The mean nearest-neighbour distance, density and formation energy in this table rest on calculations with AM05 in VASP and cover 8 crystals of space group R3m. The mean atomic mass does not come from the calculations. It follows from the formula.

```
crystal    mean nearest-neighbour distance (Å)  mean atomic mass (u)  density (g/cm³)  formation energy (eV/atom)
Hf3VWC5                                 2.1978                 83.03            12.56                      -0.658
Ga3In2As5                               2.5003                 81.34             5.40                      -0.254
HfMoCN                                  2.1773                 75.11            11.55                      -0.829
TaVMoC2                                 2.0954                 70.37            10.43                      -0.418
Ge2SnC                                  2.1719                 69.00             5.88                       0.492
TaSiC2                                  1.9541                 58.26             7.98                       0.116
CaMgPI                                  2.8069                 55.56             3.50                      -1.107
ZrSiC2                                  1.9695                 35.83             4.53                       0.054
```

Crystals with a higher density tend to have a higher mean atomic mass as well, though not in every case. One exception involves TaVMoC2 and Ga3In2As5. The density of TaVMoC2 (10.43 g/cm³) exceeds that of Ga3In2As5 (5.40 g/cm³), while its mean atomic mass (70.37 u) is lower than that of Ga3In2As5 (81.34 u). More room per atom makes Ga3In2As5 less dense than TaVMoC2: the volume per atom is 25.0 Å³ for Ga3In2As5 and 11.2 Å³ for TaVMoC2, which more than offsets the heavier atoms of Ga3In2As5.